# A table of volume per atom and bulk modulus for crystals that contain selenium

Collected here are the volume per atom and bulk modulus of 9 crystals that contain selenium, as obtained from PBE+D3(BJ) calculations in the unnamed code. As for the mean atomic mass, it follows from the formula rather than from the calculations.

| crystal | volume per atom (Å³) | mean atomic mass (u) | bulk modulus (GPa) |
|---|---|---|---|
| RuSe2 (P6_3/mmc) | 19.609 | 86.34 | 54.19 |
| W2TeSe3 (P-6m2) | 20.888 | 122.03 | 55.90 |
| Hf3Se2S4 (C2/m) | 22.584 | 91.29 | 37.60 |
| Al2SeS (P-3m1) | 22.960 | 41.25 | 32.60 |
| TiSn3Se4S4 (P3m1) | 23.031 | 70.68 | 36.23 |
| Ga4Se3S (P3m1) | 23.790 | 68.48 | 31.61 |
| SeS5 (C2) | 23.841 | 39.88 | 16.76 |
| HfSnSe4 (P-3m1) | 25.055 | 102.18 | 34.78 |
| In2SeS (P-3m1) | 27.891 | 85.17 | 28.45 |

Of all the entries, W2TeSe3 reaches the highest bulk modulus and SeS5 the lowest bulk modulus, at 55.90 GPa and 16.76 GPa respectively. On the whole, a larger volume per atom goes with a lower bulk modulus in this table.

Against this trend, HfSnSe4 has a larger volume per atom than Ga4Se3S (25.055 Å³ and 23.790 Å³), but a bulk modulus that is higher, 34.78 GPa as opposed to 31.61 GPa. Averaged over the 6 crystals that contain sulfur, the bulk modulus is 30.54 GPa. For the remaining crystals the mean is 48.29 GPa.